## Lattice parameter a and density of states near the Fermi level computed for crystals with the Heusler structure

17 crystals with the Heusler structure were calculated with MS2 in VASP. The table gives their lattice parameter a and density of states near the Fermi level. Mean atomic mass comes from the formula, not from the calculations.

```
crystal,a (Å),DOS within 0.2 eV of the Fermi level (states/eV per atom),mean atomic mass (u)
V2RuRe,5.9861,0.967,97.3
TaAlRu2,6.1264,0.028,102.5
ZrAlCu2,6.1760,0.307,61.3
ZrCu2Hg,6.3038,0.322,104.7
Ta2RuRe,6.3075,0.618,162.3
NiAg2Sn,6.3787,0.480,98.3
LiIn2Ru,6.4280,0.494,84.4
LiIn2Ir,6.4354,0.359,107.2
LiIn2Pt,6.4943,0.229,107.9
Li2MgHg,6.5167,0.324,59.7
ScInPt2,6.5188,0.433,137.5
ScPt2Sn,6.5326,0.487,138.5
Li2MgCd,6.6186,0.349,37.6
Li2MgSn,6.6273,0.223,39.2
LiRuPb2,6.6982,0.460,130.6
Li2MgPb,6.7649,0.251,61.3
In2NiSn,6.9038,0.514,101.8
```

In2NiSn has the largest lattice parameter a in the table, 6.9038 Å, and V2RuRe the smallest, 5.9861 Å. Knowing the lattice parameter a of an entry says little about its mean atomic mass in this table.

A pair close in lattice parameter a is Li2MgHg and ScInPt2 (6.5167 Å, 6.5188 Å). Their mean atomic masses are 59.7 u and 137.5 u. Averaged over the 4 crystals that contain magnesium, the lattice parameter a is 6.6319 Å. The remaining entries average 6.4069 Å.